# Effective hole mass and volume per atom of crystals that contain titanium

Calculations with SCAN in VASP give the effective hole mass and volume per atom of the 8 crystals that contain titanium shown in the table.

| crystal | hole mass (mₑ) | volume per atom (Å³) |
|---|---|---|
| TiGeSn2Se4S4 (C2) | 0.80 | 28.2 |
| TiNiGe (half-Heusler) | 0.80 | 14.6 |
| Ba2ZrTiO6 (P4/mmm) | 1.35 | 13.8 |
| HfTiPb2O6 (Fm-3m) | 0.46 | 12.9 |
| CaTiO3 (Amm2) | 1.28 | 11.5 |
| LaTiAlPbO6 (F-43m) | 0.91 | 11.4 |
| ZrHfTiGeO8 (I-4) | 2.11 | 10.5 |
| TiO2 (Pbcn) | 1.54 | 10.2 |

- Crystals with a larger effective hole mass tend to have a smaller volume per atom.
- An exception: Ba2ZrTiO6 has a larger effective hole mass than LaTiAlPbO6 (1.35 mₑ and 0.91 mₑ), but the volume per atom of Ba2ZrTiO6, 13.8 Å³, is larger than that of LaTiAlPbO6, 11.4 Å³.
- Split the table into the 3 crystals that contain germanium and the rest. The mean volume per atom is 17.8 Å³ for the first group and 12.0 Å³ for the second.
- Reading down the volume per atom column, the largest value is that of TiGeSn2Se4S4, 28.2 Å³, and the smallest value is that of TiO2, 10.2 Å³.